### Net spin moment per atom and band gap on the k-point mesh across crystals of space group C2/m

Take 12 crystals of space group C2/m. Their net spin moment per atom and band gap on the k-point mesh, as listed below, were obtained from r2SCAN calculations in VASP. One point on the geometry. The structures come from an earlier relaxation with PBE+U. A gap below 0.1 eV counts as zero. One column is different. The mean atomic mass comes from the formula, not from the calculations. Whether all of these crystals can be made is a separate question. Calculations like these do not answer it. Some of the crystals exist only on paper.

| crystal | net moment per atom (μB) | gap on the k-point mesh (eV) | mean atomic mass (u) |
|---|---|---|---|
| LiV3Mn2O8 | 1.000 | 0.21 | 28.4 |
| Na3Fe3TeO8 | 0.867 | 0.00 | 32.8 |
| Na2Cr9O19 | 0.600 | 0.00 | 27.3 |
| Na3Cr6O13 | 0.591 | 0.00 | 26.8 |
| K2Ta4Co2O13 | 0.286 | 1.59 | 53.7 |
| Ti2Cr2Bi2O11 | 0.235 | 0.00 | 46.7 |
| Sr4LaV5O15 | 0.160 | 0.00 | 39.4 |
| Ba2CoB2O6 | 0.000 | 1.72 | 41.0 |
| CsKVF5 | 0.000 | 1.17 | 39.7 |
| Na2Ni2TeO6 | 0.000 | 2.23 | 35.2 |
| Sr2Mn3O5 | 0.000 | 0.48 | 42.0 |
| BaY2Cr2O7 | 0.000 | 2.40 | 44.3 |

Now compare the net spin moment per atom with the band gap on the k-point mesh. Crystals whose net spin moment per atom is larger mostly have a smaller band gap on the k-point mesh. This is a tendency, not a strict rule. Compare LiV3Mn2O8 with Na3Cr6O13. The net spin moment per atom is 1.000 μB for LiV3Mn2O8 and 0.591 μB for Na3Cr6O13. The band gap on the k-point mesh is 0.21 eV for LiV3Mn2O8 and 0.00 eV for Na3Cr6O13. So here the trend breaks, since the band gap on the k-point mesh of LiV3Mn2O8 is larger. One more exception involves K2Ta4Co2O13 and Sr4LaV5O15. On net spin moment per atom, K2Ta4Co2O13 is ahead with the larger value: 0.286 μB against 0.160 μB. On band gap on the k-point mesh, though, K2Ta4Co2O13 comes out larger: 1.59 eV against 0.00 eV.